**Worked example: electron affinity, minimum direct gap, surface energy and ionisation energy for films that contain potassium**

Each row of the table is one of 18 films that contain potassium. The columns give electron affinity, minimum direct gap, surface energy and ionisation energy, calculated with r2SCAN and the program GPAW 26.7.0.

| crystal | crystal structure | film | electron affinity (eV) | minimum direct gap (eV) | surface energy (J/m²) | ionisation energy (eV) |
|---|---|---|---|---|---|---|
| KCl(110) | CsCl type | 7.9 Å | 0.8 | 5.005 | 0.24 | 5.813 |
| RbKIBr(110) | P4/mmm | 10.4 Å | 1.2 | 4.756 | 0.11 | 5.995 |
| KBrO3(11-20) | R3m | 11.9 Å | 2.3 | 4.446 | 0.20 | 6.790 |
| K2HBrO(100) | P2_1/m | 12.6 Å | 0.7 | 4.058 | 0.22 | 4.693 |
| KIO3(11-20) | R3m | 6.2 Å | 2.6 | 3.889 | 0.20 | 6.446 |
| KNO3(11-20) | R3m | 11.0 Å | 2.9 | 3.552 | 0.22 | 6.411 |
| K2Te(111) | antifluorite | 9.5 Å | 1.1 | 2.614 | 0.16 | 3.636 |
| KH2N(100) | P4_2/ncm | 12.4 Å | 1.1 | 2.540 | 0.14 | 3.630 |
| K2S(111) | antifluorite | 4.2 Å | 0.9 | 2.498 | 0.20 | 3.235 |
| KYS2(11-20) | R-3m | 6.1 Å | 2.3 | 2.168 | 0.86 | 4.463 |
| KHgS(001) | C2/m | 21.3 Å | 1.8 | 1.489 | 0.20 | 3.170 |
| KHgSe(001) | C2/m | 14.5 Å | 2.3 | 1.265 | 0.17 | 3.422 |
| KHgAs(11-20) | P6_3/mmc | 9.0 Å | 2.9 | 1.062 | 0.37 | 3.992 |
| KSn2AsBr2(11-20) | P-6m2 | 8.3 Å | 3.5 | 0.884 | 0.22 | 4.292 |
| KMgBi(100) | P4/nmm | 7.3 Å | 3.0 | 0.763 | 0.46 | 3.696 |
| K4HgP2(11-20) | R-3m | 8.4 Å | 2.2 | 0.639 | 0.34 | 2.806 |
| K2PtC2(11-20) | P-3m1 | 7.6 Å | 2.2 | 0.470 | 0.44 | 2.651 |
| KSb2(010) | C2/m | 8.4 Å | 3.6 | 0.448 | 0.33 | 4.003 |

Of all the crystals, KCl(110) has the largest minimum direct gap, with 5.005 eV. At the other end stands KSb2(010), with 0.448 eV. There is a general trend between the minimum direct gap and the ionisation energy. It is not strict, but a larger minimum direct gap mostly means a higher ionisation energy. An example against the trend is KHgS(001) compared with KSb2(010). With 1.489 eV against 0.448 eV, KHgS(001) has the larger minimum direct gap. Its ionisation energy, however, is lower: 3.170 eV against 4.003 eV. Consider only the 4 crystals that contain oxygen. Their mean minimum direct gap comes to 3.986 eV. The remaining crystals give a mean of 1.900 eV.